## Crystals of four elements: minimum direct gaps

The minimum direct gaps given here for 8 crystals of four elements were obtained by calculation, using HSE06 as implemented in the unnamed plane-wave code. The calculations use structures that had first been relaxed with PBEsol. The mean atomic mass needs no calculation. It is given by the formula of each crystal.

```
crystal,structure,mean atomic mass (u),minimum direct gap (eV)
HfSi4CN8,Pm,29.64,3.2
SrHfAl2O6,I-42m,41.61,4.8
Cs4GeSnCl12,R-3m,63.80,3.7
NaScZn4As4,P2/m,62.92,0.7
Ba2CaHf3O9,Cmmm,66.28,5.4
BaCaTi2O6,P4/mmm,36.91,3.6
Al2GaIn2As5,R3m,72.79,1.0
ZrSiGe2O8,Cmm2,32.71,4.1
```

In this table, the minimum direct gap and the mean atomic mass show no clear relation to each other.